The values below are calculated with PBE in VASP and cover the minimum direct gap, surface energy and ionisation energy of 13 films that contain caesium.

```
crystal,crystal structure,film,minimum direct gap (eV),surface energy (J/m²),ionisation energy (eV)
CsGaS2(001),C2/c,16.6 Å,2.66,0.34,5.235
Cs2PdC2(11-20),P-3m1,11.5 Å,1.53,0.22,2.203
Cs2S3(100),Cmc2_1,3.9 Å,1.56,0.18,4.236
CsLiBr2(100),P4/nmm,7.8 Å,4.08,0.15,5.835
CsRbAu2Se2(010),Amm2,10.8 Å,1.53,0.14,4.033
CsI(110),rock salt,11.1 Å,3.46,0.13,5.154
Cs2ScInF6(110),Fm-3m,13.4 Å,3.77,0.12,5.515
Cs2HgO2(110),I4/mmm,9.6 Å,2.10,0.10,3.631
CsKF2(110),P4/mmm,8.8 Å,4.38,0.08,5.217
CsNaF2(11-20),R-3m,7.6 Å,4.68,0.07,5.615
CsTlBrCl(110),P4mm,6.9 Å,3.65,0.06,5.221
Cs2PbCl6(111),Fm-3m,6.3 Å,1.65,0.05,6.944
CsClO4(001),F-43m,16.2 Å,5.21,0.05,7.016
```

The ionisation energy separates Cs2PdC2(11-20) (2.203 eV) clearly from Cs2S3(100) (4.236 eV), even though their values of minimum direct gap are nearly equal at 1.53 eV and 1.56 eV. The data show a broad trend in which the ionisation energy is higher where the minimum direct gap is larger.

The tendency does not hold for CsKF2(110) and Cs2PbCl6(111). With a minimum direct gap of 4.38 eV, CsKF2(110) exceeds Cs2PbCl6(111) (1.65 eV) in this respect, but its ionisation energy of 5.217 eV is lower than that of Cs2PbCl6(111), which is 6.944 eV. Crystals that contain fluorine, 3 in number, reach a mean minimum direct gap of 4.28 eV, while the others reach 2.74 eV.